Gap between filled and empty levels, maximum shift of a host atom and outward shift of the neighbours, point defects in crystals that contain tellurium

Listed below are 8 point defects in crystals that contain tellurium. Their gap between filled and empty levels, maximum shift of a host atom and outward shift of the neighbours were calculated in the unnamed plane-wave code with HSE06.

```
crystal       crystal structure                                             defect  gap between filled and empty levels (eV)  max. shift of a host atom (Å)  mean outward shift of neighbours (Å)
MgGaInTe4                   I-4                Ga-on-In antisite, cell of 35 atoms                                      2.16                            0.2                                −0.155
Mg3Cd3Te2S4                  Pm         Te vacancy (site 1 of 2), cell of 47 atoms                                      2.01                            0.8                                −0.230
SrRuTeO6                   P312                        O vacancy, cell of 26 atoms                                      1.94                            0.2                                −0.054
SiTe2                         –                Si vacancy, sheet, cell of 23 atoms                                      1.90                            1.2                                −0.289
LaBiTeO2                   I4mm                Bi-on-La antisite, cell of 25 atoms                                      1.40                            0.1                                −0.050
MgZn6Te2Se5                 R3m         Se vacancy (site 5 of 5), cell of 41 atoms                                      1.19                            0.7                                −0.233
Zn3CdHg3Te7                 R3m  Hg-on-Zn antisite (site 2 of 3), cell of 42 atoms                                      0.66                            0.2                                 0.135
Sn3Pb3Te4Se2                P-1  Se-on-Sn antisite (site 2 of 2), cell of 36 atoms                                      0.49                            0.4                                 0.070
```

Maximum shift of a host atom tends to fall as outward shift of the neighbours rises in this table. The Hg-on-Zn antisite in Zn3CdHg3Te7 and the Bi-on-La antisite in LaBiTeO2 go against this. The Hg-on-Zn antisite in Zn3CdHg3Te7 has the larger outward shift of the neighbours (0.135 Å against −0.050 Å) but a larger maximum shift of a host atom (0.2 Å against 0.1 Å).